### Results for crystals of space group R3m that contain phosphorus: band gap, density and volume per atom

The table lists the band gap, density and volume per atom of 11 crystals of space group R3m that contain phosphorus, calculated with r2SCAN in the unnamed plane-wave code. The mean atomic mass follows directly from the composition and is not a calculated quantity.

```
crystal     band gap (eV)  density (g/cm³)  mean atomic mass (u)  volume per atom (Å³)
InTlP2                0.0            5.936                  95.3                26.656
Ga4As2PN              0.0            5.125                  59.2                19.185
Ga5Sb2P3              0.0            4.835                  68.5                23.530
AlIn3As2P2            0.9            4.718                  72.9                25.661
Ga2In5P7              1.0            4.564                  66.5                24.180
AlGaSbP               0.0            4.189                  62.4                24.716
AlBiAsP               0.0            5.196                  85.5                27.314
Zn2Pb2As3P            0.0            6.423                 100.1                25.883
Ga4P3N                0.0            4.455                  48.2                17.975
ZnInPTe               0.9            5.191                  84.7                27.093
In4P3N                0.0            5.090                  70.8                23.088
```

The highest density belongs to Zn2Pb2As3P and the lowest density to AlGaSbP. Where the density is higher, the mean atomic mass is usually higher too. Ga4As2PN has a higher density than AlIn3As2P2, 5.125 g/cm³ against 4.718 g/cm³, but a lower mean atomic mass, 59.2 u against 72.9 u. This runs against the trend. AlIn3As2P2 is less dense than Ga4As2PN although its atoms are heavier, since each atom occupies more volume, 25.661 Å³ against 19.185 Å³.